Here we collect calculated mean nearest-neighbour distance and surface energy for 10 films with (11-20) faces. The calculations used MACE-MPA-0 and were run in MACE 0.3.16.

```
crystal,crystal structure,film,mean nearest-neighbour distance (Å),surface energy (J/m²)
HfB2(11-20),P6/mmm,7.8 Å,1.9786,3.010
TiNbC2(11-20),R-3m,9.3 Å,2.1187,2.933
HfTaC2(11-20),R-3m,8.0 Å,2.1706,3.040
Ni2MoSi3(11-20),R3m,3.7 Å,2.3331,1.544
Ni(11-20),hcp,6.1 Å,2.3379,2.970
AlNiCu(11-20),P3m1,5.3 Å,2.3893,1.454
In2TlP3(11-20),P3m1,4.2 Å,2.5277,0.421
Y2Ni2BiSb(11-20),R3m,4.5 Å,2.6381,1.064
Al4Ag3(11-20),R3m,7.3 Å,2.7214,0.848
ZrHf(11-20),WC type,4.8 Å,2.9883,1.725
```

The surface energy is highest for HfTaC2(11-20) (3.040 J/m²) and lowest for In2TlP3(11-20) (0.421 J/m²). The surface energy and the mean nearest-neighbour distance tend to move in opposite directions here: a higher surface energy usually comes with a smaller mean nearest-neighbour distance. ZrHf(11-20) and In2TlP3(11-20) go against this trend. ZrHf(11-20) has the higher surface energy of the two (1.725 J/m² against 0.421 J/m²), yet its mean nearest-neighbour distance (2.9883 Å) is larger than that of In2TlP3(11-20) (2.5277 Å).